What follows is a table of 15 crystals that contain hafnium together with their mean nearest-neighbour distance and density of states near the Fermi level. The values are not measured but calculated, using PW91 as implemented in SIESTA.

| crystal | mean nearest-neighbour distance (Å) | DOS within 0.2 eV of the Fermi level (states/eV per atom) |
|---|---|---|
| HfC (rock salt) | 2.3261 | 0.1 |
| HfTiC2 (R-3m) | 2.2374 | 0.1 |
| ZrHf2C2N (P-3m1) | 2.2954 | 0.2 |
| HfN (rock salt) | 2.2736 | 0.3 |
| Zr2HfN3 (I4/mmm) | 2.2682 | 0.3 |
| ZrHfN2 (R-3m) | 2.2736 | 0.3 |
| Hf2TiCN2 (Imm2) | 2.2225 | 0.3 |
| HfTi2N3 (I4/mmm) | 2.1111 | 0.4 |
| HfTiCN (P3m1) | 2.2143 | 0.4 |
| HfTi2NbN4 (P2/m) | 2.1697 | 0.4 |
| HfTiN (Pmn2_1) | 2.1487 | 0.5 |
| ZrHfPtP (P2_1/m) | 2.6231 | 0.5 |
| HfAlC2 (R-3m) | 2.2408 | 0.5 |
| ZrHfPdP (P2_1/m) | 2.6023 | 0.7 |
| Hf2V (P-6m2) | 2.8268 | 1.1 |

In this table the mean nearest-neighbour distance does not follow the density of states near the Fermi level in any evident manner.